We collect here the outward shift of the neighbours, maximum shift of a host atom and maximum gap near the Fermi level of 7 point defects in crystals that contain arsenic. Each value was computed with PBE using the unnamed code.

```
crystal      crystal structure                                                                                defect  mean outward shift of neighbours (Å)  max. shift of a host atom (Å)  max. gap near the Fermi level (eV)
InAs               zinc blende                                                          As vacancy, cell of 31 atoms                                −0.241                            0.2                                 0.4
Ga4As3P                    R3m  Ga vacancy (site 2 of 4), −0.5% biaxial strain in the (0001) plane, cell of 31 atoms                                −0.217                            0.3                                 0.4
GaInAsP                     Cm                                  As vacancy (next to 3 Ga and 1 In), cell of 35 atoms                                −0.162                            0.8                                 0.4
Al2SbAs                    R3m                                                   As-on-Sb antisite, cell of 28 atoms                                −0.144                            0.1                                 0.5
GaAlAs2                  P-4m2                                                   Al-on-Ga antisite, cell of 32 atoms                                −0.008                            0.0                                 1.0
Ga3AsP2                     Cm                                     Ga-on-As antisite (site 1 of 2), cell of 36 atoms                                 0.002                            0.1                                 0.5
Al2Ga3SbAs4               Imm2                           Ga-on-Al antisite (next to 2 As and 2 Sb), cell of 30 atoms                                 0.004                            0.0                                 0.3
```

In most cases, a larger outward shift of the neighbours goes with a smaller maximum shift of a host atom. A counterexample is found in the As vacancy in GaInAsP and the As vacancy in InAs. With −0.162 Å against −0.241 Å, the As vacancy in GaInAsP has the larger outward shift of the neighbours. With 0.8 Å against 0.2 Å, its maximum shift of a host atom is still larger than that of the As vacancy in InAs. A mean outward shift of the neighbours of −0.049 Å is found for the 3 crystals that contain aluminium. The other crystals give a mean of −0.154 Å.